## Defect formation energy and density of states near the Fermi level: calculated values for iridium vacancies

Below are the defect formation energy and density of states near the Fermi level of 18 iridium vacancies. Each value was computed with PBEsol in VASP.

| crystal | crystal structure | defect | defect formation energy (eV) | DOS within 0.4 eV of the Fermi level (states/eV per atom) |
|---|---|---|---|---|
| Ir3W | P6_3/mmc | Ir vacancy, cell of 23 atoms | 2.75 | 0.6 |
| Ir | fcc | Ir vacancy, cell of 26 atoms | 2.38 | 1.0 |
| IrO2 | Cmmm | Ir vacancy (site 2 of 2), +1% biaxial strain in the (110) plane, cell of 23 atoms | 0.88 | 0.6 |
| IrMoO5 | Amm2 | Ir vacancy, cell of 27 atoms | 2.16 | 0.3 |
| HfIr3 | Cu3Au type | Ir vacancy, cell of 31 atoms | 2.07 | 0.8 |
| IrRuO4 | P-42_1m | Ir vacancy, cell of 23 atoms | 2.68 | 0.6 |
| SrIr2 | cubic Laves | Ir vacancy, cell of 23 atoms | 0.83 | 0.9 |
| CuIr | R-3m | Ir vacancy, cell of 31 atoms | 1.96 | 1.0 |
| PaIr3 | P4/mmm | Ir vacancy (site 1 of 2), +2.4% biaxial strain in the (001) plane, cell of 31 atoms | 2.26 | 0.6 |
| TaCo2Ir | P4/mmm | Ir vacancy, cell of 31 atoms | 3.07 | 0.9 |
| TiIr2WO8 | Cmm2 | Ir vacancy (site 2 of 2), cell of 23 atoms | 0.54 | 0.4 |
| Al2RhIr | P4/mmm | Ir vacancy, cell of 31 atoms | 1.63 | 0.3 |
| Nb3Ir | Pm-3n | Ir vacancy, cell of 31 atoms | 3.54 | 0.9 |
| YIr2 | cubic Laves | Ir vacancy, cell of 23 atoms | 2.44 | 0.7 |
| PtIrSi2 | P2_1/m | Ir vacancy, cell of 31 atoms | 2.38 | 0.2 |
| IrRu5 | R32 | Ir vacancy, cell of 23 atoms | 3.33 | 0.9 |
| Zr2Ir | I4/mcm | Ir vacancy, cell of 23 atoms | 1.38 | 1.2 |
| IrMo | R-3m | Ir vacancy, cell of 31 atoms | 3.47 | 0.9 |

Here the defect formation energy and the density of states near the Fermi level do not vary together in any recognizable way. No crystal in the table exceeds the defect formation energy of the Ir vacancy in Nb3Ir, which is 3.54 eV, and none falls below that of the Ir vacancy in TiIr2WO8, which is 0.54 eV.

Energies of the defects refer to the neutral state and to exchange of atoms with the pure elements.